Table of maximum atomic spin moments for crystals of three elements

Calculated maximum atomic spin moments are given here for 11 crystals of three elements. The method is vdW-DF2, and the program is SIESTA 5.4.2. Relaxation of the structures was done separately, with PBEsol. No calculation enters the mean atomic mass. It is fixed by the composition.

| crystal | structure | max. spin moment of an atom (μB) | mean atomic mass (u) |
|---|---|---|---|
| CrCuS2 | R3m | 2.961 | 44.92 |
| Li2FeO3 | Cmc2_1 | 2.811 | 19.62 |
| BaMn2Si2 | I4/mmm | 2.752 | 60.68 |
| VAlO3 | R-3 | 1.786 | 25.18 |
| VGaO3 | R-3 | 1.781 | 33.73 |
| CsNiCl3 | P6_3/mmc | 1.428 | 59.59 |
| Mn3SnC | Pm-3m | 1.050 | 59.11 |
| AlFe2Sn | P-3m1 | 0.671 | 64.35 |
| VW3N4 | P3m1 | 0.463 | 82.31 |
| LaRu3Pb2 | P6/mmm | 0.115 | 142.75 |
| AlFe2Sn | R-3m | 0.008 | 64.35 |

Crystals with a higher mean atomic mass mostly have a smaller maximum atomic spin moment. The rule has exceptions. One exception is CrCuS2. Its mean atomic mass of 44.92 u exceeds the 25.18 u of VAlO3. Its maximum atomic spin moment, 2.961 μB, is nevertheless larger than the 1.786 μB of VAlO3. BaMn2Si2 and VGaO3 likewise run against the tendency. The mean atomic mass of BaMn2Si2, 60.68 u, is higher than that of VGaO3, 33.73 u. The maximum atomic spin moment of BaMn2Si2, 2.752 μB, is still larger than that of VGaO3, 1.781 μB. Compare BaMn2Si2 and CsNiCl3. Their mean atomic mass is almost equal: 60.68 u and 59.59 u. Their maximum atomic spin moment is not: 2.752 μB and 1.428 μB.